Calculated Fermi velocity and lattice parameter a of crystals of the CsCl type

Here are 9 crystals of the CsCl type with their Fermi velocity and lattice parameter a. Every value was computed with BLYP, and the runs were done in SIESTA.

```
crystal  mean Fermi velocity (×10⁵ m/s)  a (Å)
YMg                               2.776  3.823
CoRu                              2.888  2.975
TiCo                              3.169  3.015
TiPt                              3.561  3.224
BaLi                              4.503  4.382
YCu                               5.709  3.492
TiRu                              6.159  3.125
YAu                               6.232  3.621
AlNi                              7.058  2.935
```

Among these crystals, BaLi has the largest lattice parameter a, at 4.382 Å, while AlNi has the smallest lattice parameter a, at 2.935 Å. In this table, the lattice parameter a and the Fermi velocity show no clear relation to each other.

Close in lattice parameter a (2.975 Å and 2.935 Å), CoRu and AlNi still end up well apart in Fermi velocity (2.888 ×10⁵ m/s and 7.058 ×10⁵ m/s). The 3 crystals that contain titanium have a mean lattice parameter a of 3.121 Å, compared with 3.538 Å for the rest.